# Summary of calculated formation energy, mean nearest-neighbour distance and density in crystals that contain oxygen

We calculated the formation energy, mean nearest-neighbour distance and density of 8 crystals that contain oxygen with MACE-MPA-0, using MACE 0.3.16, and collect the results here. Only the mean atomic mass is not a calculated result. It is obtained from the chemical formula.

```json
[
  {"crystal": "Lu2Si3O9 (P6_3/mcm)", "formation energy (eV/atom)": -3.27, "mean nearest-neighbour distance (Å)": 1.72, "mean atomic mass (u)": 41.30, "density (g/cm³)": 5.26},
  {"crystal": "TiSiO4 (I-4m2)", "formation energy (eV/atom)": -2.93, "mean nearest-neighbour distance (Å)": 1.82, "mean atomic mass (u)": 23.32, "density (g/cm³)": 3.75},
  {"crystal": "ScBiO3 (R3m)", "formation energy (eV/atom)": -2.50, "mean nearest-neighbour distance (Å)": 2.08, "mean atomic mass (u)": 60.39, "density (g/cm³)": 6.57},
  {"crystal": "Ba3BAsO3 (P6_3/mmc)", "formation energy (eV/atom)": -2.38, "mean nearest-neighbour distance (Å)": 2.17, "mean atomic mass (u)": 68.21, "density (g/cm³)": 4.89},
  {"crystal": "Ca2Zn2SO3 (Pmm2)", "formation energy (eV/atom)": -1.86, "mean nearest-neighbour distance (Å)": 2.23, "mean atomic mass (u)": 36.37, "density (g/cm³)": 4.21},
  {"crystal": "Hf6CO (P312)", "formation energy (eV/atom)": -0.96, "mean nearest-neighbour distance (Å)": 2.24, "mean atomic mass (u)": 137.37, "density (g/cm³)": 12.88},
  {"crystal": "Ag2O (antifluorite)", "formation energy (eV/atom)": 0.03, "mean nearest-neighbour distance (Å)": 2.49, "mean atomic mass (u)": 77.25, "density (g/cm³)": 8.06},
  {"crystal": "Ba3CaP2O (P4/mmm)", "formation energy (eV/atom)": -1.30, "mean nearest-neighbour distance (Å)": 2.72, "mean atomic mass (u)": 75.72, "density (g/cm³)": 3.63}
]
```

The formation energy and the mean nearest-neighbour distance tend to move in the same direction here, so crystals with a higher formation energy generally have a larger mean nearest-neighbour distance. One exception is Hf6CO, with a formation energy of -0.96 eV/atom and a mean nearest-neighbour distance of 2.24 Å, compared with Ba3CaP2O, with a formation energy of -1.30 eV/atom and a mean nearest-neighbour distance of 2.72 Å. Its formation energy is higher, but its mean nearest-neighbour distance is smaller. The mean nearest-neighbour distance spans from 1.72 Å for Lu2Si3O9 to 2.72 Å for Ba3CaP2O.